## Calculated volume per atom, effective hole mass and density for crystals that contain oxygen

This table covers 12 crystals that contain oxygen. Their volume per atom, effective hole mass and density come from LDA calculations run in Quantum ESPRESSO 7.5.

| crystal | volume per atom (Å³) | hole mass (mₑ) | density (g/cm³) |
|---|---|---|---|
| ZnO (rock salt) | 9.4 | 0.74 | 7.213 |
| SnSiO4 (I4_1md) | 9.8 | 1.35 | 5.968 |
| Al2GaInO6 (Cm) | 10.1 | 1.00 | 5.504 |
| NaLiTaNbO6 (R3) | 10.9 | 2.47 | 6.069 |
| MgSnO3 (R-3) | 11.0 | 1.81 | 5.776 |
| Sc2AlBiO6 (R3) | 11.1 | 1.74 | 6.314 |
| AlIn3O6 (R3) | 11.2 | 2.35 | 6.948 |
| PNO (I2_12_12_1) | 12.2 | 1.97 | 2.757 |
| ZrMoO5 (Pm) | 13.1 | 1.81 | 4.844 |
| LaScO3 (P3m1) | 13.2 | 2.05 | 5.855 |
| HfPbO3 (cubic perovskite) | 13.6 | 0.45 | 10.574 |
| Ba3CaO8 (R-3) | 16.1 | 1.26 | 4.989 |

The volume per atom and the density vary here without an evident connection. The relation is simple: density is mean atomic mass over volume per atom. Masses in u and volumes in Å³ give g/cm³ after multiplying by 1.6605. The largest volume per atom in the table belongs to Ba3CaO8, at 16.1 Å³, and the smallest to ZnO, at 9.4 Å³.